# Crystals of space group P4/mmm, calculated elastic constant C33, Debye temperature and formation energy

For 13 crystals of space group P4/mmm, the table gives the elastic constant C33, Debye temperature and formation energy, as calculated with PET-OMat-S in UPET.

```
crystal   C33 (GPa)  elastic Debye temperature (K)  formation energy (eV/atom)
Zn2CdNi        77.8                         226.09                      −0.077
Sc2Ga8Cu      120.4                         286.75                      −0.371
TiTaIr2       362.9                         319.75                      −0.735
ZrTaSi2       332.7                         337.82                      −0.379
ZnRu2Sn       267.2                         356.70                       0.034
Co2NiPt       270.9                         405.68                      −0.070
FeCo2Pd       211.7                         411.15                       0.022
Fe4CoPt5      272.2                         413.61                      −0.204
Al2RhIr       310.2                         419.88                      −1.023
CoNi6Pd       268.0                         449.24                       0.012
Al2RhRu       327.0                         519.29                      −0.900
ZrHfC2        471.8                         578.68                      −0.958
ZrCrCN        548.1                         678.47                      −0.592
```

Range of the formation energy: from −1.023 eV/atom for Al2RhIr to 0.034 eV/atom for ZnRu2Sn. The elastic constant C33 tends to be lower where the formation energy is higher. ZrCrCN and Al2RhIr go against this. ZrCrCN has the higher formation energy (−0.592 eV/atom against −1.023 eV/atom), yet its elastic constant C33 is higher: 548.1 GPa against 310.2 GPa. The 4 crystals that contain cobalt have a mean formation energy of −0.060 eV/atom, the others one of −0.556 eV/atom.